### Calculated gap between filled and empty levels and maximum atomic spin moment for point defects in crystals that contain tellurium

This brief covers 7 point defects in crystals that contain tellurium. For each, it gives gap between filled and empty levels and maximum atomic spin moment. The values come from r2SCAN calculations run in VASP 6.6.1. The structures were relaxed beforehand with rev-vdW-DF2.

| crystal | crystal structure | defect | gap between filled and empty levels (eV) | max. spin moment of an atom (μB) |
|---|---|---|---|---|
| W4Te7Se | Pm | Fe-doped, cell of 24 atoms | 0.1 | 2.7 |
| Mo2TeSe2S | P3m1 | Mo-on-S antisite, cell of 24 atoms | 0.2 | 1.9 |
| WMoTe2Se2 | P3m1 | Mo-on-Te antisite (next to 3 Mo), cell of 24 atoms | 0.0 | 1.7 |
| Ge2Sb2Te5 | P-3m1 | 25% Ti | 0.0 | 1.0 |
| Mo4Te7S | P3m1 | Te interstitial, cell of 37 atoms | 0.0 | 0.1 |
| W3MoTe4S4 | P3m1 | Mo interstitial, cell of 37 atoms | 0.0 | 0.0 |
| Ge4SnTe4Se | R3m | Te vacancy (site 4 of 4), cell of 29 atoms | 0.0 | 0.0 |

Of the crystals listed, 4 contain selenium. On average, their maximum atomic spin moment is 1.6 μB. For the others it is 0.4 μB. The maximum atomic spin moment and the gap between filled and empty levels tend to rise together. Crystals with a larger maximum atomic spin moment mostly have a larger gap between filled and empty levels. The trend fails for Fe-doped W4Te7Se and the Mo-on-S antisite in Mo2TeSe2S. By maximum atomic spin moment, Fe-doped W4Te7Se is ahead: 2.7 μB against 1.9 μB. By gap between filled and empty levels, the result is smaller for Fe-doped W4Te7Se: 0.1 eV against 0.2 eV.